For 9 films with (11-20) faces, the minimum direct gap and ionisation energy were computed at the r2SCAN+SOC level with the unnamed code. The values are given in the table. All calculations used structures previously relaxed with r2SCAN.

```
crystal	crystal structure	film	minimum direct gap (eV)	ionisation energy (eV)
HgGeS(11-20)	P3m1	7.1 Å	1.355	5.52
InP(11-20)	wurtzite	10.4 Å	1.654	5.51
CuSiAsS(11-20)	R3m	3.8 Å	1.468	5.49
CuGeAsSe(11-20)	R3m	3.9 Å	1.133	5.32
InCdSbS(11-20)	R3m	6.6 Å	1.443	5.29
Ge3Sn(11-20)	P3m1	8.3 Å, H-capped	1.448	4.70
BaHfAs2(11-20)	R-3m	4.0 Å	1.308	3.99
SrCuAs(11-20)	P6_3/mmc	6.3 Å	0.455	3.81
Sr2Au2AsP(11-20)	P-6m2	11.0 Å	0.213	3.80
```

The calculations placed HgGeS(11-20) at the top of the range in ionisation energy, with 5.52 eV, and Sr2Au2AsP(11-20) at the bottom, with 3.80 eV. In general, a higher ionisation energy went together with a larger minimum direct gap, although not in every case. Against this tendency, the ionisation energy of HgGeS(11-20) (5.52 eV) exceeded that of CuSiAsS(11-20) (5.49 eV), while the minimum direct gap of HgGeS(11-20), at 1.355 eV, was smaller than that of CuSiAsS(11-20), at 1.468 eV. For the 3 crystals that contain sulfur, the mean ionisation energy came to 5.43 eV. For the remaining crystals it came to 4.52 eV.